For 11 films with (010) faces that contain oxygen, the table shows surface energy, electron affinity and minimum direct gap. These are results of PBEsol calculations run in VASP.

```
crystal         crystal structure    film  surface energy (J/m²)  electron affinity (eV)  minimum direct gap (eV)
GaPN2O(010)                    Cm   8.8 Å                   2.12                   4.351                      3.0
SiO2(010)                  Pna2_1   7.1 Å                   2.03                   4.400                      3.6
AlHO2(010)                   Pnma   4.3 Å                   1.82                   4.609                      3.9
Y2HfGeO7(010)                  Cm   4.6 Å                   1.32                   1.741                      3.3
ScAl2InO6(010)             P2_1/c   5.1 Å                   1.18                   4.172                      2.1
NbAlO4(010)              P2_12_12   4.9 Å                   1.11                   3.990                      2.6
LaNbO4(010)                  C2/c  11.4 Å                   1.00                   3.265                      3.6
La2S2O(010)                  Pnma   6.1 Å                   0.91                   2.857                      2.0
ZnCdO2(010)                    Cm   6.8 Å                   0.86                   5.050                      0.9
HfTiO4(010)                    Pc  15.8 Å                   0.79                   4.812                      3.3
LuTaO4(010)                  P2/c  10.8 Å                   0.72                   3.646                      4.2
```

The electron affinity and the minimum direct gap show no obvious connection here. ZnCdO2(010) has the largest electron affinity in the table, at 5.050 eV, and Y2HfGeO7(010) the smallest, at 1.741 eV.